Crystals that contain aluminium: degree of spin polarisation near the Fermi level and net spin moment per atom

The table lists the degree of spin polarisation near the Fermi level and net spin moment per atom of 12 crystals that contain aluminium, calculated with PBE in GPAW 26.7.0. No calculation is needed for the mean atomic mass, which follows from the composition given by the formula.

```
crystal      structure  mean atomic mass (u)  degree of spin polarisation (%)  net moment per atom (μB)
MnAl            P4/mmm                    41                             39.3                     1.164
TiAlCoMo         F-43m                    57                              9.9                     0.742
Mn2Al2GaSi        P4mm                    44                              1.8                     0.621
V3AlO6              R3                    28                             99.8                     0.600
Al2Co            P-3m1                    38                             46.7                     0.468
Lu2Al3Fe          R-3m                    81                             22.8                     0.321
Al3Co4Si            R3                    43                              0.7                     0.201
Al2CoNi           Cmcm                    43                             12.7                     0.111
TiAl3Co4         Im-3m                    46                             52.4                     0.105
TiAl3O6             R3                    22                            100.0                     0.100
Al5Co2PtRu2       P4mm                    65                              4.9                     0.030
La2AlNiO6       P4/mmm                    46                              1.1                     0.023
```

With 1.164 μB, MnAl has the largest net spin moment per atom of all entries, whereas the net spin moment per atom of La2AlNiO6, 0.023 μB, is the smallest. Net spin moment per atom and mean atomic mass do not appear to be related in any clear way here.